Crystals of space group I4/mmm: maximum zone-centre phonon frequency without LO shift, Fermi velocity and lattice parameter c from calculation

The table lists the calculated maximum zone-centre phonon frequency without LO shift, Fermi velocity and lattice parameter c of 7 crystals of space group I4/mmm, obtained at the PW91 level with SIESTA.

```
crystal  max. phonon at Γ, no LO shift (cm⁻¹)  mean Fermi velocity (×10⁵ m/s)    c (Å)
ScCu2                                   254.5                             5.1   8.3118
ScAu2                                   216.3                             5.8   8.8899
Al2Ni                                   450.1                             8.2   7.9681
Li2Sc                                   384.8                             2.6  10.2984
TiAl3                                   340.5                             4.6   8.6334
ScAg2                                   205.2                             5.1   8.9712
Al2Pt                                   431.8                             9.9   7.9441
```

The lattice parameter c and the Fermi velocity tended to move in opposite directions in this table. One exception was ScAu2 compared with ScCu2. Its lattice parameter c was larger, at 8.8899 Å versus 8.3118 Å, but its Fermi velocity, at 5.8 ×10⁵ m/s, was higher than the 5.1 ×10⁵ m/s of ScCu2.